Calculated with PBEsol in SIESTA, the electron affinity and ionisation energy of 14 films that contain carbon are collected in the table below.

\begin{tabular}{lrrrr}
\hline
crystal & crystal structure & film & electron affinity (eV) & ionisation energy (eV) \\
\hline
Nb2SeCO2(100) & P2\_1 & 16.3 Å & 5.9 & 6.507 \\
Si3GeC2(100) & Imm2 & 9.6 Å & 4.7 & 5.235 \\
Si3SnC4(11-20) & P3m1 & 8.0 Å & 4.7 & 4.929 \\
SiSnC2(11-20) & R3m & 10.0 Å & 4.6 & 4.907 \\
Si2GeSnC2(11-20) & P3m1 & 5.2 Å & 4.4 & 4.460 \\
Ge7C(11-20) & P3m1 & 3.8 Å & 4.3 & 4.698 \\
SnGeSiC(11-20) & P3m1 & 7.4 Å & 4.2 & 4.541 \\
Si3Ge3SnC(010) & Cm & 3.8 Å & 4.2 & 4.867 \\
GePb2C(11-20) & R3m & 4.1 Å & 3.9 & 4.431 \\
Ti2C(001) & Fd-3m & 4.3 Å & 3.4 & 3.415 \\
SiC(110) & zinc blende & 4.6 Å, H-capped & 2.7 & 5.242 \\
SnC(110) & zinc blende & 7.2 Å, H-capped & 2.4 & 4.539 \\
Y2SeC(11-20) & R-3m & 3.7 Å & 1.8 & 3.198 \\
Cs2PtC2(11-20) & P-3m1 & 11.5 Å & 0.7 & 1.824 \\
\hline
\end{tabular}

At 5.9 eV, the electron affinity of Nb2SeCO2(100) is the largest in the set, and at 0.7 eV, that of Cs2PtC2(11-20) is the smallest. Where the electron affinity is larger, the ionisation energy is usually higher too. Compare Si2GeSnC2(11-20) with SiC(110): the electron affinity is 4.4 eV against 2.7 eV, while the ionisation energy is 4.460 eV against 5.242 eV, so Si2GeSnC2(11-20) has the lower ionisation energy despite the larger electron affinity.